The table lists effective electron mass and effective hole mass for 10 sheets that contain bismuth, calculated with r2SCAN in GPAW.

| crystal | electron mass (mₑ) | hole mass (mₑ) |
|---|---|---|
| InBi2SbS6 | 0.22 | 1.012 |
| InBi2SbSe6 | 0.19 | 0.900 |
| BaBi2Te4 | 0.14 | 0.588 |
| ScGeBiS4 | 0.49 | 0.549 |
| BiSbTe2Se | 0.11 | 0.534 |
| Bi2Sb2Te4SeS | 0.12 | 0.474 |
| ScGeBiSe4 | 0.38 | 0.437 |
| GeSnBi4Te8 | 0.11 | 0.431 |
| BiSbTe3 | 0.11 | 0.426 |
| ScGeBiTe4 | 0.51 | 0.424 |

Sorting by effective hole mass leaves the effective electron mass without a clear pattern. Of all entries, InBi2SbS6 has the largest effective hole mass (1.012 mₑ) and ScGeBiTe4 the smallest (0.424 mₑ).